### Exercise: comparing densities across crystals of two elements

Let us work through a set of 12 crystals of two elements. Their densities were calculated with VASP 6.6.1 at the PBE+TS level and are listed below. The mean atomic mass needs no calculation of the electronic structure. The formula is enough to give it.

```
crystal    structure  density (g/cm³)  mean atomic mass (u)
TaN        NiAs type            15.11                 97.48
Mg3Sb2         P-3m1             4.16                 63.29
GaAs            Amm2             3.91                 72.32
TaSe2      CdI2 type             8.84                112.96
InTe       rock salt             6.70                121.21
GaP         wurtzite             4.05                 50.35
GaN         wurtzite             6.04                 41.87
SnTe       rock salt             6.43                123.16
TiAl       CsCl type             4.16                 37.42
GeH            P-3m1             3.46                 36.82
CaNi2    cubic Laves             6.38                 52.49
GaAs        wurtzite             5.13                 72.32
```

The highest density in the table belongs to TaN (15.11 g/cm³). The lowest belongs to GeH (3.46 g/cm³). As a rule, mean atomic mass and density move together in this table. A higher mean atomic mass tends to come with a higher density, though not in every case.

A departure from this is found for GaAs (Amm2) and GaN. Although the mean atomic mass of GaAs (Amm2) is higher (72.32 u versus 41.87 u), its density is lower (3.91 g/cm³ versus 6.04 g/cm³). The reason GaAs (Amm2) is less dense than GaN, despite its heavier atoms, is the volume per atom, 30.68 Å³ for GaAs (Amm2) against 11.50 Å³ for GaN. The same kind of exception turns up again for SnTe and TaN. Here SnTe has the higher mean atomic mass, 123.16 u against 97.48 u for TaN, yet its density of 6.43 g/cm³ is lower than the 15.11 g/cm³ found for TaN. SnTe has heavier atoms than TaN, yet it is less dense. Each atom simply takes up more room, 31.78 Å³ compared with 10.71 Å³. In the sequence GaN 6.04 g/cm³, GaP 4.05 g/cm³, GaAs (wurtzite) 5.13 g/cm³, only one element is replaced by the next one down its group, but the density changes direction along the way.